## Elemental crystals and their elastic constant C13, elastic constant C33 and mean nearest-neighbour distance

This table covers 6 elemental crystals. For each, it gives the elastic constant C13, elastic constant C33 and mean nearest-neighbour distance. We calculated them with PBE+D3 in CP2K.

\begin{tabular}{lrrr}
\hline
crystal & C13 (GPa) & C33 (GPa) & mean nearest-neighbour distance (Å) \\
\hline
Te (P3\_221) & 27.6 & 74.92 & 2.94 \\
Cd (R-3m) & 27.1 & 28.46 & 3.00 \\
Sn (I4/mmm) & 46.5 & 46.61 & 3.35 \\
In (I4/mmm) & 36.4 & 43.74 & 3.33 \\
Te (P3\_121) & 26.2 & 74.04 & 2.95 \\
Se (P3\_121) & 17.4 & 87.20 & 2.45 \\
\hline
\end{tabular}

The elastic constant C13 tends to follow the mean nearest-neighbour distance. When the mean nearest-neighbour distance is larger, the elastic constant C13 is mostly higher. An exception is Cd. Its mean nearest-neighbour distance of 3.00 Å is larger than the 2.94 Å of Te (P3_221). Its elastic constant C13 of 27.1 GPa is lower than the 27.6 GPa of Te (P3_221). In this table, the mean nearest-neighbour distance of Sn is the largest, at 3.35 Å. That of Se is the smallest, at 2.45 Å.